Crystals of three elements: bulk modulus and Young's modulus

Each row of the table is one of 17 crystals of three elements. The columns give the bulk modulus and Young's modulus from MACE-MPA-0 calculations. MACE was used for all of them.

```
crystal                    bulk modulus (GPa)  Young's modulus (GPa)
TaNbC2 (Imma)                          361.35                    504
W2MoSi6 (Fmmm)                         288.10                    472
MnFe2Pt9 (P4/mmm)                      240.41                    249
Co4WMo (F-43m)                         226.35                    265
Sc7AlN8 (C2/m)                         205.39                    370
FeCo2Ni5 (Pm)                          201.45                    253
WSiC2 (I-42d)                          193.43                    167
SiGe3C4 (Pm-3m)                        186.59                    290
Co4CuSi7 (P-43m)                       173.00                    124
SrPdPt4 (P-6m2)                        148.32                    156
SrSnO3 (cubic perovskite)              139.70                    213
GeSn2N4 (P2_1/m)                       139.09                     96
YAgO2 (R-3m)                            93.77                     76
MgPdF4 (Cmmm)                           91.02                     85
BaHfS3 (cubic perovskite)               69.40                     95
ZnHgSe2 (P3m1)                          46.38                     44
CsReS4 (I4_1/amd)                       13.36                     13
```

Crystals with a higher bulk modulus mostly have a higher Young's modulus as well. This is a tendency, not a strict rule. One exception is MnFe2Pt9 against SiGe3C4. MnFe2Pt9 has the higher bulk modulus (240.41 GPa against 186.59 GPa). Yet its Young's modulus is lower: 249 GPa against 290 GPa.

Co4CuSi7 and SrSnO3 give another counterexample. Here Co4CuSi7 has a higher bulk modulus than SrSnO3, at 173.00 GPa versus 139.70 GPa. But the Young's modulus of Co4CuSi7 is lower, at 124 GPa versus 213 GPa. The range of the Young's modulus runs from 13 GPa for CsReS4 to 504 GPa for TaNbC2. Split the table into two groups. The 3 crystals that contain carbon average 320 GPa in Young's modulus. The rest average 179 GPa.